The following table contains calculated values of the band gaps for 10 crystals that contain zinc. The calculations were carried out in VASP 6.6.1 with DSH. Prior to these calculations, all structures were relaxed with r2SCAN. The mean atomic mass is included for reference. It is obtained from the formula, not from the calculations.

| crystal | band gap (eV) | mean atomic mass (u) |
|---|---|---|
| ZnTe (zinc blende) | 2.5 | 96.49 |
| ZnTe (P6_3mc) | 2.6 | 96.49 |
| ZnS (P6_3mc) | 4.1 | 48.72 |
| Zn2TeSe (I-42d) | 2.6 | 84.33 |
| ZnSnN2 (R-3m) | 1.7 | 53.03 |
| MgZnTe2 (R3m) | 2.7 | 86.22 |
| ZnO (rock salt) | 3.4 | 40.69 |
| InGaZnO4 (R3m) | 4.1 | 44.85 |
| Zn2AlAgTe4 (I-42m) | 2.3 | 97.00 |
| MgZnSe2 (R3m) | 3.3 | 61.91 |

For most entries, a larger band gap is accompanied by a lower mean atomic mass. An exception is found in ZnTe (P6_3mc) and ZnSnN2: ZnTe (P6_3mc) has the larger band gap of the two (2.6 eV against 1.7 eV), yet its mean atomic mass is higher than that of ZnSnN2 (96.49 u against 53.03 u). For the 5 crystals that contain tellurium, the mean band gap is 2.5 eV. For the remaining crystals it is 3.3 eV.